Here are 13 crystals of 5 elements, each with its formation energy and mean nearest-neighbour distance. None of these numbers is measured. They come from LDA calculations that I ran in CP2K.

| crystal | structure | formation energy (eV/atom) | mean nearest-neighbour distance (Å) |
|---|---|---|---|
| MgZnGeSnO6 | R3 | -2.0578 | 1.930 |
| Cs2CdSeSO6 | R3m | -1.5787 | 1.958 |
| YScGaInN4 | P2/m | -1.1248 | 2.258 |
| MgScGaSnN4 | Pm | -0.9495 | 1.998 |
| ZrSi2GeSn2N8 | Pm | -0.7803 | 1.821 |
| Zn2CdHgSeS3 | Pm | -0.6118 | 2.382 |
| AlGa3TeSeS2 | P1 | -0.5505 | 2.356 |
| Ca3Ga3Ge2SnH3 | R3 | -0.5246 | 2.066 |
| SnPb3TeSe2S | Pmmm | -0.4541 | 2.952 |
| AlGa2Tl3Se3S3 | Cm | -0.4258 | 2.486 |
| AlGa2In2AsP4 | Cm | -0.3524 | 2.392 |
| Ga4In2SbAs3P2 | P1 | -0.2661 | 2.418 |
| Ga4In4Bi3SbAs4 | R3m | -0.1116 | 2.545 |

The formation energy and the mean nearest-neighbour distance largely move in step: the higher the one, the larger the other, as a rule. The rule does not hold for Ga4In2SbAs3P2 compared with SnPb3TeSe2S. Its formation energy is higher (-0.2661 eV/atom versus -0.4541 eV/atom), but its mean nearest-neighbour distance is smaller (2.418 Å versus 2.952 Å).